Computed formation energy, volume per atom, density and density of states near the Fermi level for a set of crystals of three elements

For 8 crystals of three elements, the table gives the formation energy, volume per atom, density and density of states near the Fermi level as calculated with r2SCAN. The calculations were run in the unnamed plane-wave code.

```
crystal          structure  formation energy (eV/atom)  volume per atom (Å³)  density (g/cm³)  DOS within 0.2 eV of the Fermi level (states/eV per atom)
BaIrGe              P4/nmm                     −0.6738                  29.5             7.54                                                        0.6
AgSnBi                R-3m                      0.0839                  29.4             8.19                                                        0.3
SrGa2Ag3            P6/mmm                     −0.2350                  20.9             7.31                                                        0.5
TiHgPt2            Heusler                     −0.4912                  16.6            15.99                                                        0.6
Zr2RuN            P6_3/mmc                     −1.0585                  15.2             8.15                                                        0.3
Nb2Co3Mo              R-3m                      0.0187                  13.6             9.36                                                        1.0
TiGaO3    cubic perovskite                     −2.0392                  11.3             4.86                                                        0.3
AlMoO4                Cmmm                     −2.5666                   9.8             5.25                                                        0.2
```

- As a general tendency, the formation energy and the density rise together: crystals whose formation energy is higher usually have a higher density.
- One exception is AgSnBi compared with TiHgPt2: its formation energy is higher, 0.0839 eV/atom against −0.4912 eV/atom, but its density of 8.19 g/cm³ is lower than the 15.99 g/cm³ of TiHgPt2.
- Another case that does not follow the tendency is SrGa2Ag3 compared with Zr2RuN. With −0.2350 eV/atom, SrGa2Ag3 has the higher formation energy of the two, against −1.0585 eV/atom for Zr2RuN, but its density of 7.31 g/cm³ is lower than the 8.15 g/cm³ found for Zr2RuN.
- The density ranges from 4.86 g/cm³ for TiGaO3 to 15.99 g/cm³ for TiHgPt2.